LDA calculations with VASP were performed for 6 crystals that contain nickel, and the resulting maximum atomic spin moment and density of states at the Fermi level are given in the table. The values of the mean atomic mass are derived from the composition alone and are not results of the calculations.

| crystal | structure | max. spin moment of an atom (μB) | mean atomic mass (u) | DOS at the Fermi level (states/eV per atom) |
|---|---|---|---|---|
| FeCoNiPt | Pmmm | 2.7 | 92 | 0.78 |
| MnCoNiPt | Pmmm | 2.6 | 92 | 1.10 |
| FeNi | P4/mmm | 2.3 | 57 | 0.69 |
| Fe3NiC | Pm-3m | 1.7 | 48 | 0.95 |
| Fe3NiP | Pm-3m | 1.5 | 51 | 1.55 |
| Fe3NiN | Pm-3m | 1.5 | 48 | 1.33 |

In most cases, the mean atomic mass is higher where the maximum atomic spin moment is larger. An exception is provided by Fe3NiC and Fe3NiP: Fe3NiC has the larger maximum atomic spin moment (1.7 μB against 1.5 μB), yet its mean atomic mass is lower (48 u against 51 u).